## Work function, density of states near the Fermi level, mean nearest-neighbour distance and surface energy of films with (110) faces from calculation

We calculated the work function, density of states near the Fermi level, mean nearest-neighbour distance and surface energy of 6 films with (110) faces using r2SCAN as implemented in GPAW, and the results are collected in the following table.

\begin{tabular}{lrrrrrr}
\hline
crystal & crystal structure & film & work function (eV) & DOS within 0.2 eV of the Fermi level (states/eV per atom) & mean nearest-neighbour distance (Å) & surface energy (J/m²) \\
\hline
KHg2(110) & Imma & 4.3 Å & 2.7 & 0.61 & 3.2300 & 0.32 \\
Li(110) & bcc & 12.1 Å & 3.2 & 0.47 & 2.9491 & 0.50 \\
CdAg(110) & CsCl type & 11.7 Å & 4.5 & 0.36 & 2.8861 & 0.82 \\
VWSi2Ge2(110) & P4/mmm & 6.8 Å & 4.3 & 0.86 & 2.5312 & 2.04 \\
Ta(110) & bcc & 7.0 Å & 4.9 & 1.27 & 2.8007 & 2.55 \\
TaVRu2(110) & P4/mmm & 6.2 Å & 4.7 & 0.96 & 2.5818 & 2.80 \\
\hline
\end{tabular}

The density of states near the Fermi level ranges from 0.36 states/eV per atom for CdAg(110) to 1.27 states/eV per atom for Ta(110). In general, a higher surface energy goes along with a higher density of states near the Fermi level in this set. This trend does not hold for every pair, however. Of CdAg(110) and KHg2(110), CdAg(110) has the higher surface energy (0.82 J/m² against 0.32 J/m²), yet its density of states near the Fermi level (0.36 states/eV per atom) is lower than that of KHg2(110) (0.61 states/eV per atom).